The workflow computed density of states near the Fermi level and volume per atom for 19 crystals that contain oxygen. It used PBE as the method and GPAW as the program. The results are collected in the following table.

\begin{tabular}{lrrr}
\hline
crystal & structure & DOS within 0.2 eV of the Fermi level (states/eV per atom) & volume per atom (Å³) \\
\hline
MgO2 & I4\_1/amd & 1.724 & 12.8 \\
CdCuO2 & R3m & 0.805 & 14.1 \\
SrCoSO & Pmmm & 0.670 & 18.5 \\
Ta2NbO6 & P-3m1 & 0.549 & 10.4 \\
NbSeO & Cmmm & 0.540 & 16.8 \\
HfWO4 & I-4m2 & 0.504 & 12.9 \\
LaTiO3 & P3m1 & 0.475 & 13.5 \\
RuSnPb2O6 & I4/m & 0.454 & 13.3 \\
Sr2TiIrO6 & I4/m & 0.453 & 12.3 \\
TiAl3O6 & R3 & 0.444 & 9.4 \\
SrFeNO2 & P4/mmm & 0.442 & 11.5 \\
TlCuPb2O5 & P4/mmm & 0.428 & 14.4 \\
NbPbO3 & cubic perovskite & 0.392 & 13.5 \\
SrNb2SnO6 & P4/mmm & 0.351 & 13.4 \\
TiNbPb2O6 & P4mm & 0.291 & 13.1 \\
SrNbO3 & cubic perovskite & 0.250 & 13.3 \\
LaMnO3 & cubic perovskite & 0.237 & 12.0 \\
Ba2NbBiO6 & P4/mmm & 0.117 & 16.2 \\
Ba2TaSbO6 & P4/mmm & 0.107 & 15.6 \\
\hline
\end{tabular}

In this table, the density of states near the Fermi level and the volume per atom show no clear relation. For Ta2NbO6 the density of states near the Fermi level is 0.549 states/eV per atom, and for NbSeO it is 0.540 states/eV per atom. These are close. The volume per atom is 10.4 Å³ and 16.8 Å³, which is a clear difference.